### Table of mean nearest-neighbour distance, layer spacing and net spin moment per atom for sheets that contain iodine

The table below lists the mean nearest-neighbour distance, layer spacing and net spin moment per atom of 16 sheets that contain iodine, calculated with rev-vdW-DF2 in VASP 6.6.1.

| crystal | form | mean nearest-neighbour distance (Å) | layer spacing (Å) | net moment per atom (μB) |
|---|---|---|---|---|
| NiICl | 2 layers | 2.53 | 6.0895 | 0.65 |
| CrPI | 2 layers | 2.50 | 6.1370 | 0.67 |
| Fe2AsI | 2 layers | 2.49 | 6.1685 | 1.18 |
| MnNiI2Cl2 | 2 layers | 2.56 | 6.2241 | 1.15 |
| NiIBr | 4 layers | 2.62 | 6.2839 | 0.66 |
| Na2ReI6 | 2 layers | 2.84 | 6.4798 | 0.33 |
| NiI2 | 2 layers | 2.72 | 6.5472 | 0.67 |
| TiMnI6 | 2 layers | 2.77 | 6.5568 | 0.62 |
| NiPbI4 | 2 layers | 2.86 | 6.5609 | 0.33 |
| LiFeI4 | 2 layers | 2.77 | 6.6523 | 0.73 |
| FeI2 | 4 layers | 2.80 | 6.7241 | 1.33 |
| MnI2 | 2 layers | 2.89 | 6.7971 | 1.67 |
| CoI2 | parallel, I over I | 2.65 | 6.9194 | 0.33 |
| CoI2O8 | 2 layers | 1.83 | 6.9659 | 0.05 |
| Cr2SbIBr2 | 2 layers | 2.59 | 7.8399 | 1.12 |
| MnBi2P2I2 | 2 layers | 2.89 | 13.6881 | 0.71 |

When mean nearest-neighbour distance is compared with net spin moment per atom, no clear pattern is found for these crystals. A pair with nearly identical mean nearest-neighbour distance is TiMnI6 and FeI2, at 2.77 Å and 2.80 Å. Their values of net spin moment per atom, 0.62 μB and 1.33 μB, are quite different.